### Change in volume per atom, distance to the site's neighbours and gap between filled and empty levels of point defects in crystals that contain tungsten

For 7 point defects in crystals that contain tungsten, we calculated the change in volume per atom, distance to the site's neighbours and gap between filled and empty levels. The calculations used r2SCAN and were carried out in VASP.

```
crystal   crystal structure                      defect  change in volume (%)  mean distance to neighbours (Å)  gap between filled and empty levels (eV)
WSi2                 P6_222  Mo-doped, cell of 27 atoms                   0.0                           2.6155                                       0.1
MgZnW2O8                 P2  Cl-doped, cell of 24 atoms                   5.9                           2.3437                                       0.9
Mn3WO6                  R-3  Ta-doped, cell of 40 atoms                  -0.9                           1.9952                                       0.0
W2MoSi6                C222   V-doped, cell of 36 atoms                  -0.5                           2.5765                                       0.0
In6WO12                 R-3                     4.17% N                   0.7                           2.2685                                       1.6
BaWO4                I4_1/a  Cl-doped, cell of 24 atoms                   3.3                           2.4207                                       1.3
Ca3WO6               P2_1/c                    4.17% Cl                   3.1                           2.5337                                       0.2
```

Crystals with a larger gap between filled and empty levels tend to have a larger change in volume per atom as well. In6WO12 with 4.17% N and Cl-doped MgZnW2O8 go against this tendency. In6WO12 with 4.17% N has the larger gap between filled and empty levels, 1.6 eV against 0.9 eV. Yet its change in volume per atom is smaller, 0.7 % against 5.9 %.